Elastic constant C11, elastic constant C44, maximum zone-centre phonon frequency without LO shift and elastic constant C12 of crystals of space group R3

Here you will find 14 crystals of space group R3, each with its elastic constant C11, elastic constant C44, maximum zone-centre phonon frequency without LO shift and elastic constant C12 as calculated in UPET 0.3.1 at the PET-OMat-S level.

| crystal | C11 (GPa) | C44 (GPa) | max. phonon at Γ, no LO shift (cm⁻¹) | C12 (GPa) |
|---|---|---|---|---|
| Cr2BiPO6 | 195.5 | 13.90 | 796 | 88 |
| AlGa2As3 | 117.8 | 32.85 | 342 | 41 |
| FeCuSn2O6 | 282.0 | 44.35 | 610 | 135 |
| CrIr3Si4 | 239.8 | 44.69 | 442 | 98 |
| Mn3SO6 | 264.4 | 50.88 | 695 | 130 |
| NbCr2AlS6 | 144.5 | 51.84 | 367 | 43 |
| CrPt3Si4 | 236.2 | 54.63 | 354 | 163 |
| Al4CuPt3 | 254.3 | 54.97 | 341 | 126 |
| Al4Co3Ni | 241.1 | 75.17 | 396 | 113 |
| Al4Pt3Ir | 288.9 | 75.78 | 352 | 141 |
| HfCd2GeO6 | 324.4 | 78.57 | 739 | 143 |
| CrCo3Si4 | 327.4 | 105.94 | 450 | 116 |
| V2IrRuO6 | 230.8 | 136.09 | 593 | 200 |
| ZrHfMo4N6 | 407.5 | 203.27 | 561 | 186 |

The highest elastic constant C12 belongs to V2IrRuO6, and the lowest to AlGa2As3. A higher elastic constant C12 tends to come with a higher elastic constant C44 in this table. CrPt3Si4 and CrCo3Si4 go against this: CrPt3Si4 has an elastic constant C12 of 163 GPa and CrCo3Si4 one of 116 GPa, but the elastic constant C44 is 54.63 GPa for CrPt3Si4 and 105.94 GPa for CrCo3Si4, so that of CrPt3Si4 is lower. FeCuSn2O6 and Al4Co3Ni are a further exception. FeCuSn2O6 has the higher elastic constant C12 (135 GPa against 113 GPa), yet its elastic constant C44 is lower (44.35 GPa against 75.17 GPa). Averaged over the 5 crystals that contain aluminium, the elastic constant C12 is 93 GPa. For the rest it is 140 GPa.